Calculated density of states near the Fermi level and mean nearest-neighbour distance of crystals that contain lithium

This table holds calculated density of states near the Fermi level and mean nearest-neighbour distance for 9 crystals that contain lithium. The method is PBEsol, and the program is VASP 6.6.1.

```
crystal,structure,DOS within 0.2 eV of the Fermi level (states/eV per atom),mean nearest-neighbour distance (Å)
Li4CuF5,I4/mmm,0.075,1.9837
LiIn2H6,P321,0.146,1.9115
LiC6,P6/mmm,0.158,1.5622
LiLaZn4Ge4,P4mm,0.193,2.6041
Li3Ga2Ag3,P-6m2,0.344,2.7652
LiCuAgTe2,C2/m,0.356,2.7025
Li2MoGeSe6,R-3,0.518,2.5189
Li2VBiS6,R-3,0.590,2.3612
Ba6NaLiN2,P-6m2,0.770,2.9908
```

- The highest density of states near the Fermi level belongs to Ba6NaLiN2 (0.770 states/eV per atom), the lowest to Li4CuF5 (0.075 states/eV per atom).
- Crystals with a higher density of states near the Fermi level mostly have a larger mean nearest-neighbour distance as well.
- Compare Li2VBiS6 with Li3Ga2Ag3. With 0.590 states/eV per atom, Li2VBiS6 has the higher density of states near the Fermi level (against 0.344 states/eV per atom), yet its mean nearest-neighbour distance of 2.3612 Å is smaller than the 2.7652 Å of Li3Ga2Ag3.